**Calculated minimum direct gaps of crystals of space group Pnma**

We calculated the minimum direct gaps of 10 crystals of space group Pnma with PBEsol in VASP. The table collects the results. The calculations use structures previously relaxed with PBE. The mean atomic mass follows from the formula and is not a calculated result.

| crystal | mean atomic mass (u) | minimum direct gap (eV) |
|---|---|---|
| SrCO3 | 29.53 | 4.515 |
| TiO2 | 26.62 | 3.093 |
| TlAgTe | 146.62 | 0.625 |
| BaCO3 | 39.47 | 4.278 |
| SrCaGe | 66.78 | 0.437 |
| CaCO3 | 20.02 | 4.681 |
| NaCaAsO4 | 28.86 | 3.587 |
| HfSeO5 | 48.21 | 2.692 |
| MgCO3 | 16.86 | 4.523 |
| SrCaSn | 82.14 | 0.310 |

The minimum direct gap ranges from 0.310 eV for SrCaSn to 4.681 eV for CaCO3. Crystals with a higher mean atomic mass tend to have a smaller minimum direct gap. Compared with TiO2, SrCO3 has the higher mean atomic mass (29.53 u against 26.62 u), yet its minimum direct gap is larger, at 4.515 eV against 3.093 eV. The minimum direct gap does not follow one direction along MgCO3 4.523 eV, CaCO3 4.681 eV, SrCO3 4.515 eV, BaCO3 4.278 eV, in which one element moves down its group.